Here we turn to 7 sodium vacancies. Their defect formation energy, maximum shift of a host atom, outward shift of the neighbours and maximum gap near the Fermi level, as listed in the table, come from calculations with PBE performed in VASP 6.6.1.

```
crystal   crystal structure                                                                 defect  defect formation energy (eV)  max. shift of a host atom (Å)  mean outward shift of neighbours (Å)  max. gap near the Fermi level (eV)
Na3ZrF8                Cmcm                             Na vacancy (site 2 of 2), cell of 23 atoms                           5.7                            1.9                                   0.5                                 3.4
Na5AgF6                P2/m                             Na vacancy (site 3 of 3), cell of 23 atoms                           4.1                            0.3                                   0.1                                 3.0
Na3GdBr6                 R3                             Na vacancy (site 1 of 3), cell of 29 atoms                           4.3                            0.2                                   0.1                                 2.1
NaFeN                Cmc2_1  Na vacancy, −1% biaxial strain in the (10-10) plane, cell of 23 atoms                           0.7                            0.0                                   0.0                                 0.2
Na3BN2               P2_1/c                            Na vacancy (11-fold site), cell of 23 atoms                           1.9                            0.5                                   0.1                                 1.8
Na5LiF6               P-3m1                             Na vacancy (site 3 of 3), cell of 35 atoms                           5.9                            0.2                                   0.1                                 6.3
NaBiTeSe                R3m                                           Na vacancy, cell of 27 atoms                           2.5                            0.1                                   0.0                                 1.2
```

The largest maximum shift of a host atom in the table, 1.9 Å, belongs to the Na vacancy in Na3ZrF8, whereas the Na vacancy in NaFeN has the smallest, 0.0 Å. A larger outward shift of the neighbours generally goes along with a larger maximum shift of a host atom in this table. Averaged over the 3 crystals that contain fluorine, the maximum shift of a host atom is 0.8 Å, whereas the others average 0.2 Å. All defects considered here are neutral. Their energies are given for atoms exchanged with the pure elements.